Calculations with PBE in Quantum ESPRESSO 7.5 were carried out for 7 crystals of space group Pna2_1, and the resulting formation energy and band gap are collected in the table.

```
crystal,formation energy (eV/atom),band gap (eV)
Li3CuF6,-2.34,1.121
NaGaO2,-1.85,2.858
GaCuO2,-1.15,0.179
ScBN2,-1.14,1.825
MgSiP2,-0.44,1.839
LiP5,-0.22,1.255
GaInN2,-0.17,0.503
```

In terms of band gap, NaGaO2 comes out on top with 2.858 eV, and GaCuO2 at the bottom with 0.179 eV. No clear relation between band gap and formation energy is seen in this table.